### A table of crystals of space group P4_122 that contain oxygen with their band gap on the k-point mesh, lattice parameter a and maximum atomic spin moment

We calculated the band gap on the k-point mesh, lattice parameter a and maximum atomic spin moment for 13 crystals of space group P4_122 that contain oxygen with PBE+U in VASP 6.6.1. The results are given in the table. A gap below 0.1 eV counts as zero.

| crystal | gap on the k-point mesh (eV) | a (Å) | max. spin moment of an atom (μB) |
|---|---|---|---|
| NbMnAgO4 | 1.8 | 6.611 | 4.59 |
| NbFeAgO4 | 2.0 | 6.591 | 3.73 |
| HfMn2O4 | 2.2 | 6.386 | 4.59 |
| NbCoCuO4 | 0.6 | 6.285 | 2.69 |
| Ni2SeO4 | 1.7 | 6.196 | 1.77 |
| TiZnFeO4 | 1.9 | 6.185 | 3.72 |
| MgHfNiO4 | 3.9 | 6.162 | 1.77 |
| TiMnZnO4 | 1.2 | 6.149 | 4.57 |
| MgNbCoO4 | 0.1 | 6.130 | 2.62 |
| TiZnCoO4 | 1.8 | 6.055 | 2.70 |
| LiCoOsO4 | 0.0 | 6.022 | 2.52 |
| VZnCuO4 | 0.0 | 5.988 | 1.10 |
| LiVZnO4 | 2.0 | 5.968 | 0.00 |

The table showed a tendency for the lattice parameter a to be larger in crystals whose maximum atomic spin moment was larger. Comparing TiZnCoO4 with Ni2SeO4 gave a counterexample. The maximum atomic spin moment of TiZnCoO4, 2.70 μB, was larger than that of Ni2SeO4, 1.77 μB, whereas its lattice parameter a, 6.055 Å, was smaller than the 6.196 Å found for Ni2SeO4. Another departure appeared when TiMnZnO4 was compared with NbCoCuO4. Although TiMnZnO4 had a larger maximum atomic spin moment (4.57 μB versus 2.69 μB), the lattice parameter a we obtained for it, 6.149 Å, was smaller than that of NbCoCuO4, which was 6.285 Å.